For 6 crystals of four elements, the elastic constant C11, estimated Vickers hardness and minimum optical phonon frequency were calculated with PBE, using CP2K 2026.2, and are collected in the table that follows.

```
crystal    structure  C11 (GPa)  estimated Vickers hardness (GPa)  min. optical phonon at Γ (cm⁻¹)
Ga4SbAs2P      I-42m      95.79                               5.9                            74.68
In4Sb2AsP       P3m1      71.49                               3.1                            29.46
B3AsPN          P3m1     261.84                              12.6                           151.78
B3SbAsP         P3m1     278.77                              17.0                           104.64
Al4SbAs2P      I-42m     101.23                               5.9                            91.20
In4SbAs2P      I-42m      69.38                               3.7                            48.38
```

- On the whole, crystals with a higher minimum optical phonon frequency also have a higher estimated Vickers hardness.
- Consider, as a counterexample, B3AsPN and B3SbAsP. The minimum optical phonon frequency is 151.78 cm⁻¹ for B3AsPN and 104.64 cm⁻¹ for B3SbAsP, whereas the estimated Vickers hardness is 12.6 GPa and 17.0 GPa, so the estimated Vickers hardness of B3AsPN is lower despite its higher minimum optical phonon frequency.
- The highest minimum optical phonon frequency in the table belongs to B3AsPN (151.78 cm⁻¹), the lowest to In4Sb2AsP (29.46 cm⁻¹).